Logged here are 7 crystals of space group P2 with their band gap and effective electron mass, computed at the PBE level using CP2K. The geometries used here come from an earlier relaxation with r2SCAN. No calculation was needed for the mean atomic mass, which is fixed by the formula.

```
crystal,band gap (eV),electron mass (mₑ),mean atomic mass (u)
SiGe3O8,2.524,0.271,31
HfSi2SnO8,3.488,0.480,40
Lu2TaNbO8,3.532,4.137,63
LuYTaNbO8,3.541,3.617,55
Y2TaNbO8,3.553,3.558,48
ZrHfSi2O8,3.638,1.602,38
HfSi2GeO8,3.657,0.543,36
```

Where the effective electron mass is larger, the mean atomic mass is mostly higher as well, though not in every case. ZrHfSi2O8 goes against this: its effective electron mass is larger than that of HfSi2SnO8 (1.602 mₑ against 0.480 mₑ), yet its mean atomic mass is lower (38 u against 40 u). The largest effective electron mass in the table belongs to Lu2TaNbO8 (4.137 mₑ), and the smallest to SiGe3O8 (0.271 mₑ). Splitting the table, the 3 crystals that contain niobium average 3.771 mₑ in effective electron mass, and the rest average 0.724 mₑ.